**Computed values: band gap, ionisation energy and electron affinity of films with (10-10) faces**

The table below lists the band gap, ionisation energy and electron affinity of 13 films with (10-10) faces, all calculated with PBE in VASP. As a preparation step, all crystal structures were relaxed with PBEsol.

| crystal | crystal structure | film | band gap (eV) | ionisation energy (eV) | electron affinity (eV) |
|---|---|---|---|---|---|
| GaAs(10-10) | wurtzite | 10.4 Å | 1.0 | 4.87 | 3.9 |
| SnC(10-10) | P6_3mc | 6.2 Å, H-capped | 2.1 | 4.63 | 2.5 |
| Al2GaInO6(10-10) | P-3m1 | 8.2 Å | 1.7 | 6.02 | 4.3 |
| Ge3Sn(10-10) | P-3m1 | 3.6 Å, H-capped | 1.1 | 4.72 | 3.6 |
| HgTe(10-10) | wurtzite | 8.0 Å | 0.7 | 4.84 | 4.2 |
| ZnO(10-10) | wurtzite | 8.4 Å | 1.0 | 5.77 | 4.7 |
| SiGe(10-10) | wurtzite | 6.8 Å, H-capped | 1.0 | 4.56 | 3.5 |
| CdSe(10-10) | wurtzite | 11.2 Å | 1.2 | 5.64 | 4.4 |
| SiGe3(10-10) | P6_3mc | 13.7 Å, H-capped | 0.6 | 4.36 | 3.7 |
| Ge(10-10) | P6_3/mmc | 3.5 Å, H-capped | 1.4 | 4.79 | 3.3 |
| SiO2(10-10) | P3_121 | 10.0 Å | 3.9 | 7.81 | 4.0 |
| ZnTe(10-10) | wurtzite | 11.1 Å | 1.7 | 5.11 | 3.4 |
| SiGe2Sn(10-10) | P6_3mc | 3.6 Å, H-capped | 1.2 | 4.80 | 3.6 |

Looking down the column, SiO2(10-10) has the highest ionisation energy in the table (7.81 eV), while SiGe3(10-10) has the lowest (4.36 eV). Next, compare ionisation energy and electron affinity. In this table, a higher ionisation energy usually goes along with a larger electron affinity. Exceptions do occur, such as Ge(10-10) compared with SiGe3(10-10). With 4.79 eV against 4.36 eV, Ge(10-10) has the higher ionisation energy, but its electron affinity (3.3 eV) is smaller than that of SiGe3(10-10) (3.7 eV). Splitting the table into two groups helps. Those that contain oxygen, 3 crystals in all, average 6.53 eV in ionisation energy, compared with 4.83 eV for the rest. Compare SnC(10-10) and SiGe(10-10): their ionisation energy is nearly the same (4.63 eV and 4.56 eV), but their electron affinity differs clearly (2.5 eV and 3.5 eV).